On the minimum direct gaps of crystals that contain bismuth

Calculations with HSE06 in VASP 6.6.1 were made for 7 crystals that contain bismuth, and the minimum direct gaps obtained from them are listed below. The crystal structures had been relaxed beforehand with r2SCAN. The mean atomic mass was derived from the formula of each crystal rather than from the calculations.

| crystal | structure | minimum direct gap (eV) | mean atomic mass (u) |
|---|---|---|---|
| Rb5Sr2Bi3 | I4/mmm | 0.3 | 123 |
| Cs5Sr2Bi3 | I4/mmm | 0.4 | 147 |
| K5Sr2Bi3 | I4/mmm | 0.5 | 100 |
| Bi2SeO2 | I4/mmm | 2.2 | 106 |
| Cs2AgBiBr6 | Fm-3m | 3.2 | 106 |
| Ti3Bi4O12 | I4/mmm | 3.7 | 62 |
| BaTa2Bi2O9 | I4/mmm | 3.9 | 76 |

The minimum direct gap ranged from 0.3 eV for Rb5Sr2Bi3 to 3.9 eV for BaTa2Bi2O9. Crystals with a higher mean atomic mass tended to have a smaller minimum direct gap. An exception was found in Cs2AgBiBr6 and K5Sr2Bi3. Although the mean atomic mass was higher for Cs2AgBiBr6 (106 u) than for K5Sr2Bi3 (100 u), the minimum direct gap of Cs2AgBiBr6 was larger: 3.2 eV against 0.5 eV. The 3 crystals that contain strontium had a mean minimum direct gap of 0.4 eV, the others one of 3.2 eV.